# Crystals of space group P-6m2 that contain iodine, band gap, maximum zone-centre phonon frequency without LO shift and lattice parameter a

For 8 crystals of space group P-6m2 that contain iodine, we calculated the band gap, maximum zone-centre phonon frequency without LO shift and lattice parameter a with rVV10, using the unnamed code. The results are collected in the following table.

<table>
<tr><th>crystal</th><th>band gap (eV)</th><th>max. phonon at Γ, no LO shift (cm⁻¹)</th><th>a (Å)</th></tr>
<tr><td>YPbI2N</td><td>0.00</td><td>434.6</td><td>3.9542</td></tr>
<tr><td>YPbPI2</td><td>0.56</td><td>339.6</td><td>4.5369</td></tr>
<tr><td>ScPbAsI2</td><td>0.73</td><td>290.4</td><td>4.4374</td></tr>
<tr><td>YPbAsI2</td><td>0.64</td><td>254.4</td><td>4.6453</td></tr>
<tr><td>InPbAsI2</td><td>0.00</td><td>237.9</td><td>4.4492</td></tr>
<tr><td>LuPbAsI2</td><td>0.80</td><td>231.4</td><td>4.5772</td></tr>
<tr><td>YPbSbI2</td><td>0.42</td><td>226.5</td><td>4.9181</td></tr>
<tr><td>PbBiAsI2</td><td>0.00</td><td>180.6</td><td>4.7306</td></tr>
</table>

On the whole, a higher maximum zone-centre phonon frequency without LO shift tends to come with a smaller lattice parameter a. YPbPI2 and ScPbAsI2 go against this tendency. With a maximum zone-centre phonon frequency without LO shift of 339.6 cm⁻¹, YPbPI2 is above ScPbAsI2 (290.4 cm⁻¹), while the lattice parameter a of YPbPI2, 4.5369 Å, is larger than that of ScPbAsI2, 4.4374 Å. Of all crystals here, YPbI2N comes out with the smallest lattice parameter a, 3.9542 Å. At the other end is YPbSbI2, with 4.9181 Å.